Calculated volume per atom, formation energy, Poisson's ratio and shear modulus for crystals that contain phosphorus

For 13 crystals that contain phosphorus, the table reports the volume per atom, formation energy, Poisson's ratio and shear modulus, computed at the PET-OMat-S level in UPET.

<table>
<tr><th>crystal</th><th>structure</th><th>volume per atom (Å³)</th><th>formation energy (eV/atom)</th><th>Poisson's ratio</th><th>shear modulus (GPa)</th></tr>
<tr><td>In3Bi2P</td><td>P3m1</td><td>35.43</td><td>0.017</td><td>0.30</td><td>15.7</td></tr>
<tr><td>Al3In5P8</td><td>C2/m</td><td>20.00</td><td>−0.040</td><td>0.36</td><td>20.2</td></tr>
<tr><td>Sr3PCl3</td><td>Pm-3m</td><td>31.69</td><td>−2.163</td><td>0.23</td><td>22.1</td></tr>
<tr><td>Al6Ag2AsP3Te4</td><td>Fmm2</td><td>26.05</td><td>−0.430</td><td>0.32</td><td>23.3</td></tr>
<tr><td>In4As3P</td><td>I-42m</td><td>28.83</td><td>−0.230</td><td>0.27</td><td>27.6</td></tr>
<tr><td>Al5Sb4P</td><td>R3m</td><td>28.23</td><td>−0.192</td><td>0.27</td><td>29.4</td></tr>
<tr><td>Ga4Sb3P</td><td>P-43m</td><td>27.57</td><td>−0.166</td><td>0.24</td><td>30.7</td></tr>
<tr><td>Si3P4</td><td>P6_3</td><td>21.67</td><td>0.052</td><td>0.29</td><td>35.8</td></tr>
<tr><td>Al5SbAs3P</td><td>Cm</td><td>24.16</td><td>−0.422</td><td>0.25</td><td>38.5</td></tr>
<tr><td>Ga3AsP2</td><td>Imm2</td><td>21.78</td><td>−0.387</td><td>0.23</td><td>45.4</td></tr>
<tr><td>Al4P3N</td><td>P-43m</td><td>17.74</td><td>−0.662</td><td>0.27</td><td>54.5</td></tr>
<tr><td>Ta2NbCrP4</td><td>Pmn2_1</td><td>15.23</td><td>−0.761</td><td>0.26</td><td>101.3</td></tr>
<tr><td>MnRuP2</td><td>P2_1/m</td><td>12.48</td><td>−0.608</td><td>0.26</td><td>108.0</td></tr>
</table>

Within the table, the shear modulus is highest for MnRuP2, at 108.0 GPa, and lowest for In3Bi2P, at 15.7 GPa. The volume per atom and the shear modulus broadly move in opposite directions: where the volume per atom is larger, the shear modulus is usually lower. One case that departs from this is Ga4Sb3P, whose volume per atom of 27.57 Å³ exceeds the 20.00 Å³ of Al3In5P8, while its shear modulus of 30.7 GPa is higher than the 20.2 GPa of Al3In5P8. The 3 crystals that contain indium have a mean shear modulus of 21.2 GPa, compared with 48.9 GPa for the others.